Calculated effective hole mass and band gap of crystals of space group Cm

Calculations with optB88-vdW in CP2K gave the effective hole mass and band gap shown here. The table contains 6 crystals of space group Cm. The structures used here come from an earlier relaxation with r2SCAN+D3(BJ). The column with the mean atomic mass comes from the formula alone.

\begin{tabular}{lrrr}
\hline
crystal & mean atomic mass (u) & hole mass (mₑ) & band gap (eV) \\
\hline
Ga3InSe4 & 80.0 & 0.20 & 0.625 \\
ZrHf2Se4S2 & 92.0 & 0.35 & 0.680 \\
W3Se2S4 & 93.1 & 0.73 & 0.989 \\
W2Mo2Se5S3 & 87.6 & 0.84 & 0.861 \\
W4TeSe6S & 114.1 & 0.90 & 0.852 \\
W2TeSe2S & 114.2 & 0.93 & 0.831 \\
\hline
\end{tabular}

The largest effective hole mass in the table belongs to W2TeSe2S, at 0.93 mₑ. The smallest belongs to Ga3InSe4, at 0.20 mₑ. The effective hole mass mostly rises with the mean atomic mass. Crystals with a higher mean atomic mass usually show a larger effective hole mass. ZrHf2Se4S2 and W2Mo2Se5S3 go against this tendency. ZrHf2Se4S2 has the higher mean atomic mass of the two (92.0 u against 87.6 u). Yet its effective hole mass is smaller (0.35 mₑ against 0.84 mₑ). ZrHf2Se4S2 and W3Se2S4 agree closely in mean atomic mass, with 92.0 u and 93.1 u. They differ clearly in effective hole mass, with 0.35 mₑ and 0.73 mₑ.